## Maximum atomic spin moment and defect formation energy of point defects in crystals that contain niobium, calculated values

This entry collects the maximum atomic spin moment and defect formation energy of 8 point defects in crystals that contain niobium. The values are results of PBEsol calculations performed with the unnamed plane-wave code.

```
crystal    crystal structure                                             defect  max. spin moment of an atom (μB)  defect formation energy (eV)
Nb3CrS6               P6_322  Cr-on-Nb antisite (site 2 of 2), cell of 40 atoms                               2.6                          2.12
Li2TaNbO6                 R3                Li-on-Ta antisite, cell of 40 atoms                               0.8                         13.12
Y2TaNbO8                  C2          Y vacancy (site 2 of 2), cell of 23 atoms                               0.5                         14.93
K3Ta2NbO9             P4/mmm                   F interstitial, cell of 31 atoms                               0.5                          0.81
YNbO4                   P2/c                        Y vacancy, cell of 23 atoms                               0.5                         14.78
HfTi2NbO8               Cmm2          O vacancy (site 1 of 4), cell of 23 atoms                               0.4                          6.34
CsNbWO6                 Imma                       Cs vacancy, cell of 35 atoms                               0.1                          5.30
Cs3NbO8                I-42m        Cs vacancy (12-fold site), cell of 47 atoms                               0.1                          3.77
```

The defect formation energy ranges from 0.81 eV for the F interstitial in K3Ta2NbO9 to 14.93 eV for the Y vacancy in Y2TaNbO8. The maximum atomic spin moment and the defect formation energy do not appear to be related in any systematic way here. Only neutral defects are treated, and the pure elements serve as the reservoirs with which atoms are exchanged.